Degree of spin polarisation near the Fermi level and formation energy of crystals of space group I4mm

Below you find the degree of spin polarisation near the Fermi level and formation energy of 16 crystals of space group I4mm. None of these values were measured. They were calculated with PBEsol in Quantum ESPRESSO 7.5.

```
crystal     degree of spin polarisation (%)  formation energy (eV/atom)
CoNi2Pd2                               72.6                       0.040
BaHfCoO4                               67.1                      -2.419
BaHfFeO4                               64.1                      -2.477
CoNi2Mo2                               50.5                       0.074
ScInNiO4                               41.4                      -1.689
MnFeCo                                 37.6                       0.086
ZrHfVN3                                28.0                      -1.646
Co3IrRu                                26.6                       0.094
KFe2BiAs                               23.8                      -0.071
Mn2Fe2Ni                               21.4                       0.100
Fe2NiRu2                               21.0                       0.130
Hf2Ti2CrN5                             11.5                      -1.650
CoIrRu                                  6.5                       0.083
SrMnOsO4                                6.2                      -1.439
ZrHfCrN3                                5.1                      -1.476
TiNbCu3                                 1.3                       0.002
```

The degree of spin polarisation near the Fermi level is highest for CoNi2Pd2. Its value is 72.6 %. The degree of spin polarisation near the Fermi level is lowest for TiNbCu3. Its value is 1.3 %. Does the formation energy depend on the degree of spin polarisation near the Fermi level here? The table gives no clear sign of it. Take the 6 crystals that contain cobalt. Their degree of spin polarisation near the Fermi level averages 43.5 %. The other crystals average 22.4 %.